Calculated values of the formation energies are reported for 10 crystals that contain niobium. GPAW 26.7.0 was used throughout, with PBE+D3(BJ) as the method. The mean atomic mass is included for reference and is derived from the chemical formula rather than from the calculations.

```
crystal	formation energy (eV/atom)	mean atomic mass (u)
NbSnTe4 (P-3m1)	-0.21	120
NbW3Se7S (P3m1)	-0.67	102
NbWMo2Se8 (P3m1)	-0.69	92
NbMo3Se8 (Pmm2)	-0.72	84
NbWTeS3 (Pm)	-0.84	83
TaNbSe2S2 (P3m1)	-1.01	83
Nb2Mo2Se7S (P3m1)	-0.79	80
Nb4Se7S (P3m1)	-0.91	80
NbIBrO (C2)	-1.64	79
Nb2TeS3 (P-3m1)	-0.98	68
```

Crystals with a higher formation energy tend to have a higher mean atomic mass as well. A deviation is observed for Nb2Mo2Se7S compared with TaNbSe2S2. Its formation energy is higher (-0.79 eV/atom against -1.01 eV/atom), but its mean atomic mass (80 u) is lower than that of TaNbSe2S2 (83 u). The formation energy ranges from -1.64 eV/atom for NbIBrO to -0.21 eV/atom for NbSnTe4.